Using the unnamed code with PBEsol, I calculated the density, density of states near the Fermi level and mean nearest-neighbour distance of 9 crystals of space group Immm, as listed below.

```
crystal,density (g/cm³),DOS within 0.2 eV of the Fermi level (states/eV per atom),mean nearest-neighbour distance (Å)
Nb3Al,7.38,1.0,2.7626
NbPt2,17.21,0.5,2.7840
ZrHf2MoPb2,12.23,0.5,2.9335
Th2CoN3,11.43,0.4,2.1055
Ta2WC3,15.06,0.4,2.1957
TaAl2N3O,5.81,0.2,1.8527
ZrHf2S6,6.05,0.2,2.6643
LiGe,3.52,0.2,2.4544
CrB4,4.35,0.1,1.7952
```

Crystals with a higher density mostly had a higher density of states near the Fermi level as well. One exception was Ta2WC3: its density was higher than that of Nb3Al (15.06 g/cm³ against 7.38 g/cm³), yet its density of states near the Fermi level was lower (0.4 states/eV per atom against 1.0 states/eV per atom). Of all the crystals in the table, NbPt2 came out with the highest density, 17.21 g/cm³, while LiGe came out with the lowest density, 3.52 g/cm³.